### Net spin moment per atom and formation energy, crystals that contain cobalt

9 crystals that contain cobalt. Columns: net spin moment per atom and formation energy. Values calculated with PBEsol, run in VASP 6.6.1. Note on mean atomic mass: derived from the formula only.

| crystal | net moment per atom (μB) | mean atomic mass (u) | formation energy (eV/atom) |
|---|---|---|---|
| Al6CoNi3Rh2 (Pmm2) | 0.037 | 50.2 | -0.777 |
| Fe2CoPtB2 (Cm) | 0.902 | 64.6 | -0.229 |
| MnFeCo2Ni2Pd2 (Pmmm) | 1.387 | 69.9 | 0.000 |
| FeCoNiPt (P4mm) | 1.414 | 92.1 | 0.025 |
| Fe4Co4CN (P4/mmm) | 1.291 | 48.5 | 0.027 |
| Co3Cu (P4/mmm) | 1.166 | 60.1 | 0.098 |
| In3CoAu2 (P3m1) | 0.234 | 132.9 | 0.160 |
| CoCu2Ag (P3m1) | 0.413 | 73.5 | 0.233 |
| Co6Cu (Cmcm) | 1.399 | 59.6 | 0.257 |

Of all entries, Co6Cu has the highest formation energy and Al6CoNi3Rh2 the lowest (0.257 eV/atom and -0.777 eV/atom). Formation energy and mean atomic mass show no consistent trend here.